## Calculated longitudinal speed of sound and bulk modulus of crystals that contain tantalum

Calculated values of longitudinal speed of sound and bulk modulus are given below for 9 crystals that contain tantalum. All calculations were performed with MACE-MPA-0 in MACE.

| crystal | structure | longitudinal speed of sound (km/s) | bulk modulus (GPa) |
|---|---|---|---|
| TaTeO | Cmmm | 4.207 | 119 |
| LaYTa2O8 | C2 | 5.434 | 138 |
| Ta2NbCo2Cu | I4/mmm | 4.472 | 176 |
| Ti2TaNbO8 | Pnc2 | 7.102 | 207 |
| Ta2CoMo | Heusler | 5.137 | 243 |
| TaVN | Cm | 5.709 | 247 |
| TaRu3 | Cu3Au type | 5.580 | 259 |
| Ta4Al3C6 | P6_3/mmc | 6.829 | 270 |
| Ta4VC5 | C2/m | 6.918 | 344 |

The bulk modulus ranges from 119 GPa for TaTeO to 344 GPa for Ta4VC5. In general, the bulk modulus is higher where the longitudinal speed of sound is higher. Not all crystals follow this pattern. For Ti2TaNbO8, the longitudinal speed of sound is 7.102 km/s and thus higher than the 5.580 km/s of TaRu3, while the bulk modulus of Ti2TaNbO8 (207 GPa) is lower than that of TaRu3 (259 GPa). The mean bulk modulus is 155 GPa for the 3 crystals that contain oxygen and 256 GPa for all others. Whether all of these crystals can be made is not shown by calculations of this kind, and some exist only on paper.